## Calculated density, effective electron mass, band gap and mean nearest-neighbour distance of crystals that contain phosphorus

The table below lists the density, effective electron mass, band gap and mean nearest-neighbour distance of 14 crystals that contain phosphorus, all calculated with r2SCAN in VASP 6.6.1.

```
crystal         structure  density (g/cm³)  electron mass (mₑ)  band gap (eV)  mean nearest-neighbour distance (Å)
Ca6P3Br2Cl           P31m              2.5                0.78          2.322                                2.834
Ga7As5P2              R3m              5.0                0.08          1.223                                2.411
AlIn3AsP3            P3m1              4.5                0.10          1.068                                2.497
Ga3In2P5              R3m              4.4                0.15          1.205                                2.405
ZrPN3                Amm2              3.8                0.59          0.966                                1.730
Be2GeSnP4             I-4              3.7                0.35          1.183                                2.240
Si3P4               P-43m              2.6                0.38          0.625                                2.271
Zn2Si2SbAsP2           P1              4.3                0.26          1.105                                2.339
Al2In4SbAs3P2          P1              4.8                0.10          0.757                                2.493
Al5Sb2P3              R3m              3.3                0.35          0.640                                2.428
AlGa2As2P              Pm              4.4                0.14          1.652                                2.402
AlIn4As4P              Cm              5.1                0.05          0.626                                2.547
ZnSiAsP        I2_12_12_1              4.1                0.35          1.412                                2.316
LiPN2               I-42d              3.0                0.44          4.382                                1.749
```

There is a general tendency for a larger effective electron mass to come with a lower density, with some exceptions. Compare ZrPN3 with Si3P4: the effective electron mass is larger for ZrPN3 (0.59 mₑ against 0.38 mₑ), while the density is higher (3.8 g/cm³ against 2.6 g/cm³).